### The band gaps of crystals of space group P3m1 that contain phosphorus compared

For this exercise we take 6 crystals of space group P3m1 that contain phosphorus and tabulate their band gaps, values that were calculated with LDA using ABINIT 10.8.3. Before these calculations, the structures were relaxed with PBEsol, a different method. Unlike the other columns, the mean atomic mass needs no calculation of this kind, since it follows from the formula.

| crystal | mean atomic mass (u) | band gap (eV) |
|---|---|---|
| Ga3SbP2 | 65 | 0.0 |
| In2AsP | 84 | 0.0 |
| Ga2AsP | 61 | 0.7 |
| NaLi5P2 | 15 | 0.8 |
| B2AsP | 32 | 1.0 |
| Al2AsP | 40 | 1.6 |

If we order the crystals by band gap, the mean atomic mass mostly decreases along the list, so a larger band gap tends to come with a lower mean atomic mass. Al2AsP and NaLi5P2 go against this tendency. Al2AsP has the larger band gap (1.6 eV against 0.8 eV), yet its mean atomic mass is higher: 40 u against 15 u. No steady trend in the band gap appears in the series B2AsP 1.0 eV, Al2AsP 1.6 eV, Ga2AsP 0.7 eV, In2AsP 0.0 eV, even though only one element descends its group of the periodic table.